Below are linear thermal expansion coefficient at 300 K and minimum optical phonon frequency for 8 crystals of three elements. The values come from PET-OMAD-S calculations run in UPET.

```
crystal      structure  linear thermal expansion at 300 K (×10⁻⁶/K)  min. optical phonon at Γ (cm⁻¹)
CdPb2Se3         P-3m1                                         20.5                            47.22
ScPdSb    half-Heusler                                         10.0                           166.44
AlRu2W         Heusler                                          8.3                           157.52
ScBO3             R-3c                                          6.0                           185.55
Ga3AlAs4         P-4m2                                          5.8                            63.52
HfTa3C4         P4/mmm                                          5.4                            95.74
Al2InN3           P3m1                                          3.5                           106.39
Al4AsP3            R3m                                          3.4                            64.37
```

Here the linear thermal expansion coefficient at 300 K varies without a clear connection to the minimum optical phonon frequency. Of all entries, CdPb2Se3 shows the largest linear thermal expansion coefficient at 300 K (20.5 ×10⁻⁶/K) and Al4AsP3 the smallest (3.4 ×10⁻⁶/K).